**Maximum gap near the Fermi level, change in volume per atom and distance to the site's neighbours of point defects in crystals that contain phosphorus**

For this exercise we computed the maximum gap near the Fermi level, change in volume per atom and distance to the site's neighbours of 7 point defects in crystals that contain phosphorus with PBEsol, using VASP, and collected the results in the following table.

```
crystal	crystal structure	defect	max. gap near the Fermi level (eV)	change in volume (%)	mean distance to neighbours (Å)
Ga3AsP2	Cmc2_1	8.33% Zn	0.971	-0.5	2.370
Al6AsP5	Cm	S-doped, cell of 36 atoms	1.374	-0.6	2.432
GaInP2	R3m	25% Mg	0.766	-1.1	2.465
Ga2InAsP2	P3m1	S-doped, cell of 24 atoms	0.331	1.3	2.502
SrZn2P2	P-3m1	Au-doped, cell of 30 atoms	0.556	0.4	2.534
In5SbP4	I-4m2	20% Mg	0.406	-0.9	2.560
Ga3InAs3P	Pm	Te-doped, cell of 32 atoms	0.274	2.4	2.764
```

As for the maximum gap near the Fermi level, the two ends of the range are marked by S-doped Al6AsP5 with 1.374 eV and by Te-doped Ga3InAs3P with 0.274 eV. Crystals with a larger maximum gap near the Fermi level tend to have a smaller distance to the site's neighbours. Not every pair follows the trend. Compare S-doped Al6AsP5 and Ga3AsP2 with 8.33% Zn: the maximum gap near the Fermi level is 1.374 eV for S-doped Al6AsP5 and 0.971 eV for Ga3AsP2 with 8.33% Zn, while the distance to the site's neighbours is 2.432 Å and 2.370 Å, so here the distance to the site's neighbours is larger for the crystal whose maximum gap near the Fermi level is larger.